Calculated mean nearest-neighbour distance, formation energy and minimum direct gap of crystals that contain tungsten

Here the calculated mean nearest-neighbour distance, formation energy and minimum direct gap are shown for 8 crystals that contain tungsten. The values come from PBE+D3(BJ) calculations carried out in GPAW. The mean atomic mass follows from the formula of each crystal, so it is known before any calculation is run.

```
crystal,mean atomic mass (u),mean nearest-neighbour distance (Å),formation energy (eV/atom),minimum direct gap (eV)
W4SeS7 (R3m),86.56,2.42,-0.91,1.6
W2SeS3 (P2/m),90.47,2.43,-0.86,1.3
Cu2WSe2S2 (P2),76.14,2.30,-0.34,1.4
W4Se7S (Cm),110.02,2.50,-0.61,1.2
WS3 (P-42_1m),70.00,2.17,-0.24,1.1
W2TeS3 (Pmc2_1),98.58,2.46,-0.72,1.2
W2Te3Se (P3m1),138.24,2.66,-0.18,1.0
WMo3TeSe7 (P3m1),96.01,2.54,-0.59,1.2
```

The two ends of the formation energy column are W2Te3Se, whose value of −0.18 eV/atom is the highest, and W4SeS7, whose value of −0.91 eV/atom is the lowest. Across most of the table, the crystals with a larger minimum direct gap are the ones with a lower formation energy. W2TeS3 and Cu2WSe2S2 are one counterexample. The minimum direct gap of Cu2WSe2S2 (1.4 eV) is larger than that of W2TeS3 (1.2 eV), but the formation energy of Cu2WSe2S2 (−0.34 eV/atom) is higher than that of W2TeS3 (−0.72 eV/atom).